Calculated formation energy, band gap and volume per atom for crystals of space group R3

Below are 16 crystals of space group R3. Their formation energy, band gap and volume per atom come from optB88-vdW calculations carried out in SIESTA 5.4.2. Only the mean atomic mass is taken from the formula. The other values are calculated.

| crystal | formation energy (eV/atom) | band gap (eV) | volume per atom (Å³) | mean atomic mass (u) |
|---|---|---|---|---|
| Sc3GaO6 | −3.5373 | 4.220 | 11.4 | 30.1 |
| Sc2TiGeO6 | −3.1818 | 1.989 | 12.1 | 30.6 |
| Ti2AgSbO6 | −2.4031 | 2.191 | 13.3 | 42.1 |
| V2AgSbO6 | −1.9586 | 0.000 | 12.9 | 42.8 |
| Mg6Se5S | −1.4505 | 2.767 | 26.4 | 47.7 |
| ScIn3O6 | −2.2902 | 1.851 | 13.0 | 48.5 |
| LaScIn2O6 | −2.7878 | 2.360 | 13.8 | 51.0 |
| GaIn3O6 | −1.9020 | 1.006 | 12.4 | 51.0 |
| Ni2P2Se3S3 | −0.2322 | 0.470 | 20.5 | 51.2 |
| Zr6PC2N | −1.0554 | 0.000 | 16.5 | 61.6 |
| Zn6Se5S | −0.7381 | 1.310 | 23.4 | 68.3 |
| Cd2AsPSe6 | −0.2480 | 0.828 | 25.5 | 80.5 |
| Ni2Bi2Se3S3 | −0.2808 | 0.000 | 23.2 | 86.8 |
| Cd6Se5S | −0.6383 | 0.624 | 29.0 | 91.8 |
| Pd4Bi4TeSe3 | −0.3128 | 0.000 | 24.7 | 135.5 |
| Hg6Se5S | −0.3040 | 0.000 | 30.0 | 135.9 |

- Replacing one element by the next one down its group lowers the band gap each time: Zn6Se5S 1.310 eV, Cd6Se5S 0.624 eV, Hg6Se5S 0.000 eV.
- A larger band gap tends to go with a lower mean atomic mass in this table.
- For Zn6Se5S and V2AgSbO6, the band gap is 1.310 eV and 0.000 eV, and the mean atomic mass is 68.3 u and 42.8 u. Here the crystal with the larger band gap has the higher mean atomic mass, against the tendency.
- A mean band gap of 2.605 eV holds for the 4 crystals that contain scandium, against 0.766 eV for the rest.